The 6 films with (11-20) faces that contain oxygen in this table are compared by band gap, electron affinity and ionisation energy. The calculations used WC and were run in SIESTA 5.4.2. Structural relaxation preceded the calculations and was done with PBEsol.

| crystal | crystal structure | film | band gap (eV) | electron affinity (eV) | ionisation energy (eV) |
|---|---|---|---|---|---|
| AlInO3(11-20) | R3m | 9.7 Å | 1.3 | 4.4 | 5.728 |
| LiNbO3(11-20) | R3c | 7.7 Å | 2.8 | 4.3 | 7.062 |
| AlCuO2(11-20) | P6_3/mmc | 5.7 Å | 1.7 | 3.4 | 5.025 |
| LiTaO3(11-20) | R3c | 5.1 Å | 3.8 | 2.4 | 6.210 |
| Y2ScAlO6(11-20) | P-6m2 | 7.0 Å | 3.2 | 1.8 | 5.001 |
| La2SO2(11-20) | P-3m1 | 6.0 Å | 2.3 | 1.4 | 3.705 |

LiNbO3(11-20) has the highest ionisation energy in the table (7.062 eV). The lowest ionisation energy is found for La2SO2(11-20) (3.705 eV). With some exceptions, the crystals with larger electron affinities are also those with higher ionisation energies. The tendency does not hold for AlInO3(11-20) and LiNbO3(11-20). The electron affinity of AlInO3(11-20), 4.4 eV, is larger than that of LiNbO3(11-20), 4.3 eV, but its ionisation energy, 5.728 eV, is lower than the 7.062 eV of LiNbO3(11-20).